Computed band gaps across crystals that contain oxygen

Calculations with PBE, carried out in VASP 6.6.1, give the band gaps of the 11 crystals that contain oxygen listed below. All calculations start from structures relaxed earlier with LDA. The mean atomic mass in the table is not a result of the calculations but follows from the formula.

```
crystal	structure	mean atomic mass (u)	band gap (eV)
TiNbO4	P-42_1m	34.13	0.0
Ba2TiTaO6	P4/mmm	59.95	0.0
TiWO4	Cmmm	49.28	0.0
SrCaVO4	I4mm	34.66	0.0
KNbO3	R3m	36.00	2.0
GeO2	I4/mmm	34.88	2.6
HfSiGe2O8	C2/m	39.99	2.7
La2ScAlO6	P4/mmm	44.58	2.9
Ta2O5	Pbam	63.13	3.2
GeO2	P3_121	34.88	3.4
ZrO2	P2_1/c	41.07	3.7
```

Judging from these values, band gap and mean atomic mass are not related in any evident manner.

It is common for PBE to give band gaps smaller than those measured.